### Volume per atom and density for a set of crystals that contain bismuth

The table lists the volume per atom and density of 17 crystals that contain bismuth, calculated with vdW-DF-cx in SIESTA. Mean atomic masses are derived from the formulae and do not result from the calculations.

```
crystal                mean atomic mass (u)  volume per atom (Å³)  density (g/cm³)
Bi2Te (P-3m1)                           182                34.443            8.768
Bi2S2O (P4/nmm)                         100                22.044            7.504
Ge2BiSbTe5 (R3m)                        124                31.600            6.504
BiTe (R-3m)                             168                33.022            8.463
LiCdBi (half-Heusler)                   109                26.378            6.890
InAg9AuBi (Pm)                          124                18.457           11.183
LaAl2BiO6 (P4_2/mcm)                     50                10.890            7.591
K2PbBi3 (R-3m)                          152                35.675            7.078
NaBiS2 (R-3m)                            74                24.165            5.087
AgBiTe2 (R-3m)                          143                28.667            8.284
Ge2BiSbSe5 (R3m)                         97                26.802            5.995
Pd2SnBi (P-6m2)                         135                21.559           10.408
BiClO (P4/nmm)                           87                18.417            7.827
Sc2AlBi3 (P-6m2)                        124                27.184            7.573
AuPd2Bi (Heusler)                       155                18.171           14.137
Li2BiSbO6 (R3)                           44                12.259            5.968
TaPb2BiO6 (Pmm2)                         90                16.865            8.864
```

The largest volume per atom is found for K2PbBi3, the smallest volume per atom for LaAl2BiO6. In most cases the mean atomic mass is higher where the volume per atom is larger. Compared with AuPd2Bi, Ge2BiSbSe5 has a larger volume per atom (26.802 Å³ against 18.171 Å³), while its mean atomic mass is lower (97 u against 155 u). BiClO and AuPd2Bi have nearly equal volume per atom (18.417 Å³ and 18.171 Å³) but clearly different mean atomic mass (87 u and 155 u). Averaged over the 5 crystals that contain oxygen, the volume per atom is 16.095 Å³. The other crystals average 27.177 Å³.